**Project table of tellurium-doped crystals with change in volume per atom and distance to the site's neighbours**

Below are calculated change in volume per atom and distance to the site's neighbours for 8 tellurium-doped crystals. The method throughout is Stillinger-Weber, and the code is LAMMPS 22 Jul 2025.

\begin{tabular}{lrrrr}
\hline
crystal & crystal structure & defect & change in volume (\%) & mean distance to neighbours (Å) \\
\hline
ZnS & P6\_3mc & Te-doped, cell of 32 atoms & 3.25 & 2.55 \\
Zn2CdSe3 & P3m1 & Te-doped, cell of 24 atoms & 2.24 & 2.62 \\
CdHgS2 & P6\_3mc & Te-doped, cell of 32 atoms & 1.96 & 2.70 \\
CdS & wurtzite & Te-doped, cell of 48 atoms & 1.38 & 2.71 \\
Zn2HgSeS2 & P3m1 & Te-doped, cell of 36 atoms & 1.23 & 2.71 \\
Cd2SeS & P3m1 & Te-doped, cell of 36 atoms & 1.20 & 2.73 \\
Cd4Se3S & P3m1 & Te-doped, cell of 32 atoms & 1.33 & 2.73 \\
CdSe & zinc blende & Te-doped, cell of 32 atoms & 1.29 & 2.75 \\
\hline
\end{tabular}

The largest change in volume per atom belongs to Te-doped ZnS, with 3.25 %, and the smallest change in volume per atom to Te-doped Cd2SeS, with 1.20 %. Crystals with a larger change in volume per atom tend to have a smaller distance to the site's neighbours, though this is a tendency and not a strict rule.

An exception to watch for is Te-doped Cd4Se3S. Its change in volume per atom of 1.33 % is above the 1.23 % of Te-doped Zn2HgSeS2, and still its distance to the site's neighbours (2.73 Å) is larger than that of Te-doped Zn2HgSeS2 (2.71 Å). For the 3 entries that contain zinc, the mean change in volume per atom comes to 2.24 %. For all other entries it is 1.43 %.